## A table of mean nearest-neighbour distance and surface energy for films with (110) faces that contain oxygen

The table below collects the mean nearest-neighbour distance and surface energy for 9 films with (110) faces that contain oxygen, computed with rigid-ion Morse in LAMMPS 22 Jul 2025.

```
crystal       crystal structure    film  mean nearest-neighbour distance (Å)  surface energy (J/m²)
Sr2SnO4(110)               Cmce  10.4 Å                                 2.14                  1.431
GeSnO4(110)              I4_1md   9.2 Å                                 1.84                  1.955
TiSiO4(110)                Imm2   9.7 Å                                 1.63                  1.322
MnNiO2(110)              P4/mmm   4.4 Å                                 2.10                  0.976
SiGeO4(110)              I4_1md   8.6 Å                                 1.71                  1.868
ZrTiO4(110)                C2/m   7.3 Å                                 1.92                  1.506
TiO2(110)              I4_1/amd   5.3 Å                                 1.79                  1.977
GeO2(110)                rutile  15.6 Å                                 1.85                  1.925
Li2SiO3(110)             Cmc2_1   4.6 Å                                 1.65                  1.791
```

Sorting these crystals by mean nearest-neighbour distance tells us nothing clear about their surface energy. Now TiSiO4(110) and Li2SiO3(110) are almost equal in mean nearest-neighbour distance, 1.63 Å and 1.65 Å, yet their surface energy differs clearly, 1.322 J/m² against 1.791 J/m². If we look down the mean nearest-neighbour distance column, Sr2SnO4(110) has the largest mean nearest-neighbour distance, 2.14 Å, while TiSiO4(110) has the smallest mean nearest-neighbour distance, 1.63 Å.